## Work function and density of states near the Fermi level of films that contain indium

Each row is one of 8 films that contain indium, with its calculated work function and density of states near the Fermi level. The method was rev-vdW-DF2, and the program was CP2K. The structures were relaxed beforehand with PBEsol.

\begin{tabular}{lrrrr}
\hline
crystal & crystal structure & film & work function (eV) & DOS within 0.2 eV of the Fermi level (states/eV per atom) \\
\hline
GaIn3Te4(010) & P-1 & 13.9 Å & 4.212 & 0.258 \\
InAu3BiSb(001) & P2\_1/m & 8.8 Å & 4.585 & 0.397 \\
LaInPb2(111) & – & 8 Å, Pb at the surface & 3.803 & 0.463 \\
Hf2In5(100) & – & 10 Å, In at the surface & 3.995 & 0.755 \\
Hf2In4Tl(100) & – & 10 Å, Tl at the surface & 4.015 & 0.759 \\
Hf2ZnIn4(100) & – & 10 Å, Zn at the surface & 4.118 & 0.771 \\
Ca2In(010) & Pnma & 5.3 Å & 2.850 & 0.777 \\
LaIn3(111) & – & 8 Å, In at the surface & 3.706 & 0.855 \\
\hline
\end{tabular}

Work function and density of states near the Fermi level run in opposite directions, as a rule. A larger work function mostly comes with a lower density of states near the Fermi level. Compare Hf2ZnIn4(100) with LaInPb2(111). The work function is 4.118 eV for Hf2ZnIn4(100) and 3.803 eV for LaInPb2(111). The density of states near the Fermi level is 0.771 states/eV per atom and 0.463 states/eV per atom. So Hf2ZnIn4(100) has the larger work function and yet the higher density of states near the Fermi level.